**A table of mean nearest-neighbour distance, density of states near the Fermi level and surface energy for films that contain nitrogen**

Collected here are 10 films that contain nitrogen together with their mean nearest-neighbour distance, density of states near the Fermi level and surface energy, as calculated in Quantum ESPRESSO with PBEsol.

| crystal | crystal structure | film | mean nearest-neighbour distance (Å) | DOS within 0.2 eV of the Fermi level (states/eV per atom) | surface energy (J/m²) |
|---|---|---|---|---|---|
| Sr2N(11-20) | R-3m | 9.5 Å | 2.41 | 0.4 | 0.644 |
| ZrHfCN(010) | P2_1/m | 4.9 Å | 2.20 | 0.4 | 3.511 |
| Zr2HfN3(001) | Immm | 9.6 Å | 2.19 | 0.4 | 2.773 |
| ZrNbCN(110) | P4/mmm | 4.5 Å | 2.14 | 0.4 | 1.723 |
| HfMoCN(11-20) | P3m1 | 7.4 Å | 2.09 | 0.6 | 2.905 |
| Ti2NbN3(001) | I4/mmm | 6.4 Å | 2.07 | 0.3 | 1.582 |
| Zr2HfNbN4(11-20) | P-6m2 | 4.6 Å | 2.06 | 0.8 | 2.700 |
| ZrMoN2(11-20) | P-6m2 | 6.0 Å | 2.06 | 0.9 | 1.947 |
| HfTiN2(11-20) | P-6m2 | 6.1 Å | 2.03 | 0.7 | 2.871 |
| WMoN(11-20) | R3m | 5.7 Å | 2.01 | 0.7 | 3.039 |

Of the crystals in the table, Sr2N(11-20) has the largest mean nearest-neighbour distance, at 2.41 Å, while WMoN(11-20) has the smallest, at 2.01 Å. Crystals with a higher density of states near the Fermi level tend to have a smaller mean nearest-neighbour distance. One exception is Sr2N(11-20), which has a higher density of states near the Fermi level than Ti2NbN3(001) (0.4 states/eV per atom against 0.3 states/eV per atom) but a larger mean nearest-neighbour distance (2.41 Å against 2.07 Å).